Listed below are 6 crystals that contain nitrogen. For each, the elastic constant C33 and mean nearest-neighbour distance were obtained by calculation with PBEsol in VASP.

| crystal | C33 (GPa) | mean nearest-neighbour distance (Å) |
|---|---|---|
| Ca2NCl (R-3m) | 113 | 2.55 |
| LaAlInN3 (P3m1) | 328 | 2.27 |
| GaAlN2 (R3m) | 414 | 1.90 |
| MgSnN2 (R3m) | 230 | 2.05 |
| Sc2Al3InN6 (P-3m1) | 498 | 2.12 |
| GaIn2As2N (P3m1) | 151 | 2.29 |

Crystals with a higher elastic constant C33 tend to have a smaller mean nearest-neighbour distance. A counterexample is provided by LaAlInN3 and MgSnN2. The elastic constant C33 is 328 GPa for LaAlInN3 and 230 GPa for MgSnN2, so that of LaAlInN3 is higher. The mean nearest-neighbour distance is 2.27 Å for LaAlInN3 and 2.05 Å for MgSnN2, so that of LaAlInN3 is larger. The largest mean nearest-neighbour distance in the table belongs to Ca2NCl, with 2.55 Å, and the smallest to GaAlN2, with 1.90 Å.